**A worked example: shear modulus, elastic constant C44, elastic constant C33 and mean nearest-neighbour distance in crystals of space group P3_121**

Each row of the table is one of 8 crystals of space group P3_121, and the columns give the shear modulus, elastic constant C44, elastic constant C33 and mean nearest-neighbour distance. These values were obtained by calculation with PBEsol in Quantum ESPRESSO.

| crystal | shear modulus (GPa) | C44 (GPa) | C33 (GPa) | mean nearest-neighbour distance (Å) |
|---|---|---|---|---|
| BeH2 | 25 | 36.3 | 88.1 | 1.4301 |
| GeO2 | 24 | 31.0 | 103.0 | 1.7537 |
| BeF2 | 22 | 28.7 | 46.9 | 1.5526 |
| Se | 20 | 38.5 | 103.9 | 2.4393 |
| BeCl2 | 14 | 19.1 | 67.0 | 2.0248 |
| InPO4 | 11 | 11.3 | 65.5 | 1.6281 |
| GeS2 | 10 | 18.2 | 98.4 | 2.2361 |
| S | 7 | 7.8 | 119.5 | 2.0739 |

The largest mean nearest-neighbour distance belongs to Se (2.4393 Å), the smallest to BeH2 (1.4301 Å). In this table, mean nearest-neighbour distance and elastic constant C33 tend to move in the same direction, with a larger mean nearest-neighbour distance in most cases pairing with a higher elastic constant C33. Not every pair follows this rule. InPO4 has a larger mean nearest-neighbour distance than BeH2 (1.6281 Å against 1.4301 Å), yet its elastic constant C33 is lower: 65.5 GPa against 88.1 GPa.